The maximum shift of a host atom and gap between filled and empty levels of oxygen interstitials

VASP was used to compute the maximum shift of a host atom and gap between filled and empty levels of 8 oxygen interstitials with PBE. The table collects the results.

```
crystal    crystal structure                            defect  max. shift of a host atom (Å)  gap between filled and empty levels (eV)
HfWO5                   Pmma  O interstitial, cell of 29 atoms                           0.37                                       0.0
Mg4SiSnO8              F-43m  O interstitial, cell of 29 atoms                           0.72                                       2.5
AlN                rock salt  O interstitial, cell of 33 atoms                           0.63                                       4.3
ZnSe             zinc blende  O interstitial, cell of 33 atoms                           0.74                                       1.1
Sc2GaN3                P-3m1  O interstitial, cell of 25 atoms                           0.59                                       1.2
AlF3               ReO3 type  O interstitial, cell of 33 atoms                           1.84                                       3.6
LaScTa2O8                 Cm  O interstitial, cell of 25 atoms                           0.76                                       3.2
SiO2                  P6_322  O interstitial, cell of 37 atoms                           0.30                                       0.0
```

In most cases, the crystal with the larger gap between filled and empty levels also has the larger maximum shift of a host atom. Not every crystal fits. The O interstitial in AlN has a larger gap between filled and empty levels than the O interstitial in ZnSe, 4.3 eV against 1.1 eV. Yet its maximum shift of a host atom is smaller, 0.63 Å against 0.74 Å.